## Computed values for arsenic-doped crystals: distance to the site's neighbours and substitution energy

Calculations with PET-OMAD-S in UPET give the distance to the site's neighbours and substitution energy for each of the 10 arsenic-doped crystals in the table.

```
crystal  crystal structure                                                                  defect  mean distance to neighbours (Å)  substitution energy (eV)
NbN                WC type                                              As-doped, cell of 36 atoms                             2.35                      4.47
SiP                      –                                       As-doped, sheet, cell of 36 atoms                             2.37                      0.15
PbSe2               I4/mcm                                              As-doped, cell of 24 atoms                             2.40                      0.66
Si3Ge                 Amm2  As-doped, +0.75% biaxial strain in the (11-20) plane, cell of 32 atoms                             2.45                      0.30
MoP                WC type                                              As-doped, cell of 36 atoms                             2.49                      1.06
SiGe2                 P3m1                                              As-doped, cell of 36 atoms                             2.50                      0.47
SiGe7                   R3                                              As-doped, cell of 32 atoms                             2.51                     -0.01
MoSi2               I4/mmm                                              As-doped, cell of 27 atoms                             2.64                      0.93
HfTiSi2             P2_1/m                                              As-doped, cell of 32 atoms                             2.65                      0.40
InSbTe3                  –                                       As-doped, sheet, cell of 20 atoms                             2.96                      0.83
```

Sorting the crystals by distance to the site's neighbours leaves the substitution energy without any clear order, so the two appear unrelated in this set. Of the crystals in the table, As-doped NbN has the highest substitution energy (4.47 eV) and As-doped SiGe7 has the lowest substitution energy (-0.01 eV). The distance to the site's neighbours of As-doped NbN (2.35 Å) is close to that of As-doped SiP (2.37 Å). Their substitution energy, however, differs clearly, at 4.47 eV against 0.15 eV. We consider neutral defects only, and the energies assume that atoms are exchanged with the pure elements.